The table we put together listed the minimum direct gap and ionisation energy of 10 films that contain magnesium, all calculated with PBEsol+D3 in SIESTA 5.4.2. We did not relax the structures in these runs. That had been done beforehand with PBEsol.

| crystal | crystal structure | film | minimum direct gap (eV) | ionisation energy (eV) |
|---|---|---|---|---|
| Na2MgCl4(100) | Pbam | 17.2 Å | 4.1 | 6.47 |
| MgZnTe2(11-20) | R3m | 4.4 Å | 3.0 | 5.65 |
| MgZnCd2S4(010) | Cm | 6.0 Å | 2.7 | 6.20 |
| MgSiN2(100) | Pna2_1 | 10.6 Å | 2.4 | 4.67 |
| Mg2HgTe2Se(100) | Imm2 | 9.0 Å | 1.7 | 5.48 |
| MgZn4S5(100) | I-4 | 12.8 Å | 1.7 | 5.90 |
| MgZn5O6(10-10) | P31m | 14.6 Å | 1.5 | 6.02 |
| MgCd3S4(010) | P2_1/m | 3.8 Å | 1.4 | 5.45 |
| Mg3ZnS4(11-20) | R-3m | 9.1 Å | 1.2 | 4.85 |
| Mg3P2(11-20) | P-3m1 | 10.3 Å | 0.8 | 4.25 |

Of all the crystals, Na2MgCl4(100) had the largest minimum direct gap, 4.1 eV, and Mg3P2(11-20) had the smallest minimum direct gap, 0.8 eV. On the whole, minimum direct gap and ionisation energy moved together here. Where the minimum direct gap was larger, the ionisation energy was mostly higher. An exception we marked was MgSiN2(100). Its minimum direct gap of 2.4 eV was larger than the 1.5 eV of MgZn5O6(10-10), but its ionisation energy of 4.67 eV came out lower than the 6.02 eV of MgZn5O6(10-10).